Mean nearest-neighbour distance and density computed for crystals that contain cadmium

17 crystals that contain cadmium were calculated with PET-OMat-S in UPET 0.3.1. The table gives their mean nearest-neighbour distance and density. The column of mean atomic mass was taken from the formulas, not computed.

| crystal | mean nearest-neighbour distance (Å) | mean atomic mass (u) | density (g/cm³) |
|---|---|---|---|
| KCdCO3F (P-6m2) | 1.78 | 32.93 | 3.7 |
| Mg7CdO8 (P2/m) | 2.13 | 25.66 | 4.2 |
| AlCd2AgS4 (I-42m) | 2.39 | 60.99 | 4.2 |
| CdCuS2 (P3m1) | 2.36 | 60.02 | 4.6 |
| Be3CdO4 (I-42m) | 1.75 | 25.43 | 4.7 |
| Mg2Zn3CdO6 (P31m) | 2.01 | 37.76 | 4.8 |
| ZnBe2CdSe4 (Cm) | 2.33 | 63.96 | 4.9 |
| Cd2CuAg3I8 (C2) | 2.78 | 116.23 | 5.0 |
| Cd3TeS2 (P3m1) | 2.61 | 88.16 | 5.0 |
| Cd4Te2SeS (R3m) | 2.70 | 101.98 | 5.3 |
| Cd5Te2Se2S (Cm) | 2.68 | 100.73 | 5.3 |
| Mg2CdCo3O6 (P3m1) | 2.16 | 36.15 | 5.8 |
| SrCd3Se4 (Pm-3m) | 2.96 | 92.59 | 5.9 |
| CdSnO2 (Pm) | 2.15 | 65.78 | 6.2 |
| CdPbSe2 (I4/mcm) | 2.87 | 119.39 | 7.6 |
| CdAuSn8 (C222) | 2.94 | 125.91 | 7.7 |
| ErYInCd (F-43m) | 3.23 | 120.85 | 7.7 |

Where the density is higher, the mean atomic mass is usually higher too. Compare CdSnO2 with Cd2CuAg3I8: density 6.2 g/cm³ and 5.0 g/cm³, mean atomic mass 65.78 u and 116.23 u. Here the higher density comes with the lower mean atomic mass. Cd2CuAg3I8 is less dense than CdSnO2 despite its heavier atoms, because each atom takes up more room: 38.8 Å³ compared with 17.6 Å³. With density equal to mean atomic mass over volume per atom, that fully accounts for the result. Mg2CdCo3O6 and ZnBe2CdSe4 also go against the tendency. The density of Mg2CdCo3O6 is higher, 5.8 g/cm³ compared with 4.9 g/cm³, while the mean atomic mass of Mg2CdCo3O6 is lower, 36.15 u compared with 63.96 u for ZnBe2CdSe4. The lower density of ZnBe2CdSe4 comes from the room its atoms take up. Its volume per atom is 21.6 Å³, compared with 10.4 Å³ for Mg2CdCo3O6, and this more than offsets the heavier atoms.